The Fermi velocities of some crystals that contain sulfur

Below are 6 crystals that contain sulfur. Their Fermi velocities come from calculations with PBEsol in FLEUR MaX-R8.1. The structures used here come from an earlier relaxation with r2SCAN. The mean atomic mass follows from the formula alone. It is not a result of the calculations.

| crystal | structure | mean atomic mass (u) | mean Fermi velocity (×10⁵ m/s) |
|---|---|---|---|
| Hg2TeS | P4/mmm | 140.21 | 6.554 |
| Pt2SeS | P4/mmm | 125.30 | 10.557 |
| In2TeS | P4/mmm | 97.32 | 8.719 |
| NbS | WC type | 62.48 | 5.656 |
| CuS | zinc blende | 47.80 | 4.977 |
| MgZnS2 | P4/mmm | 38.45 | 2.598 |

In most cases, a higher mean atomic mass goes with a higher Fermi velocity. There may be exceptions. The trend does not hold for Hg2TeS and Pt2SeS. Hg2TeS has a mean atomic mass of 140.21 u and Pt2SeS one of 125.30 u. Still, the Fermi velocity of Hg2TeS is lower: 6.554 ×10⁵ m/s against 10.557 ×10⁵ m/s. In the table, the Fermi velocity ranges from 2.598 ×10⁵ m/s for MgZnS2 to 10.557 ×10⁵ m/s for Pt2SeS. So Pt2SeS has the highest Fermi velocity and MgZnS2 the lowest Fermi velocity.